Computed work function and density of states near the Fermi level of films with (100) faces

Unnamed-code calculations with r2SCAN give the work function and density of states near the Fermi level of the 8 films with (100) faces listed here. Before these calculations, each structure was relaxed with PBE.

```
crystal           crystal structure    film  work function (eV)  DOS within 0.2 eV of the Fermi level (states/eV per atom)
ZrHf3N4(100)                   Imm2   7.9 Å                4.09                                                      0.535
La2AlGa3Ni2(100)               Cmmm   6.4 Å                3.71                                                      0.833
LaIrSi3(100)                   I4mm   4.3 Å                4.18                                                      0.588
W2MoSi6(100)                   Fmmm   4.6 Å                4.57                                                      0.476
NiPdSiGe(100)                Pmn2_1   5.2 Å                4.53                                                      0.404
Al6Co(100)                     C2/m  12.9 Å                4.20                                                      0.347
TiVCo2Si2(100)               Pmn2_1   7.2 Å                4.60                                                      1.016
Sr4PdPb(100)                 Pmn2_1  10.7 Å                2.58                                                      0.596
```

Sorting by density of states near the Fermi level reveals no consistent pattern in the work function.